Computed band gap, effective hole mass and effective electron mass of crystals that contain zinc

For 12 crystals that contain zinc I calculated the band gap, effective hole mass and effective electron mass with revTPSS, running the calculations in VASP 6.6.1. The results are in the table that follows. The crystal structures used here had already been relaxed with PBEsol. The mean atomic mass is given by the formula and does not depend on the calculations. Keep in mind that some of these crystals exist only on paper, and that these calculations do not show whether all of them can be made.

\begin{tabular}{lrrrrr}
\hline
crystal & structure & band gap (eV) & hole mass (mₑ) & electron mass (mₑ) & mean atomic mass (u) \\
\hline
ZnBeS2 & P6\_3mc & 2.91 & 0.552 & 0.40 & 34.6 \\
Mg3Zn2Se2S3 & R3m & 2.27 & 0.450 & 0.18 & 45.8 \\
MgZnCd2O4 & Pm & 0.51 & 0.361 & 0.14 & 47.3 \\
ZnS & P3m1 & 2.37 & 0.399 & 0.18 & 48.7 \\
MgZn2SeS2 & P3m1 & 2.01 & 0.366 & 0.18 & 49.7 \\
ZnGeP2 & I-42d & 1.19 & 0.198 & 0.34 & 50.0 \\
Zn2SeS & Cm & 1.88 & 0.375 & 0.15 & 60.4 \\
Zn2Cd3Se2S3 & R3m & 1.32 & 0.289 & 0.12 & 72.2 \\
ZnCd3SeS3 & R3m & 1.27 & 0.312 & 0.13 & 72.2 \\
ZnHgS2 & P3m1 & 0.59 & 0.242 & 0.09 & 82.5 \\
ZnHgS2 & P6\_3mc & 0.59 & 0.228 & 0.08 & 82.5 \\
ZnCdSe2 & P3m1 & 0.96 & 0.260 & 0.09 & 83.9 \\
\hline
\end{tabular}

Crystals with a larger effective hole mass mostly have a larger band gap as well. Compare MgZnCd2O4 with ZnGeP2. Although MgZnCd2O4 has the larger effective hole mass, 0.361 mₑ against 0.198 mₑ, its band gap of 0.51 eV is smaller than that of ZnGeP2, 1.19 eV. The 9 crystals that contain sulfur have a mean band gap of 1.69 eV, the others one of 0.89 eV. Of all the crystals here, ZnBeS2 has the largest band gap (2.91 eV), while MgZnCd2O4 has the smallest (0.51 eV).